**Table of band gap and volume per atom for crystals of space group I-42m**

For this part of the report, 9 crystals of space group I-42m were calculated with PBE in Quantum ESPRESSO, and their band gap and volume per atom are given in the table.

```
crystal,band gap (eV),volume per atom (Å³)
HfTi3O8,2.53,10.49
Si7Ge,0.51,20.80
LiLaTi2O6,2.10,11.51
ScTi2CuO6,0.77,10.71
Si7Sn,0.46,22.04
Al4As3P,1.40,22.80
Si7Pb,0.00,22.45
Tl2CdSnTe4,0.40,34.47
CaHf2PbO6,3.40,13.70
```

When the crystals were compared, those with a larger volume per atom mostly had a smaller band gap. The trend was broken by Al4As3P and Si7Ge: although the volume per atom of Al4As3P (22.80 Å³) was larger than that of Si7Ge (20.80 Å³), its band gap (1.40 eV) was larger than that of Si7Ge (0.51 eV). Averaged over the 4 crystals that contain oxygen, the volume per atom was 11.60 Å³. For the other crystals it was 24.51 Å³.

The calculations did not establish whether all of the crystals can be synthesised, and some of them are known only on paper.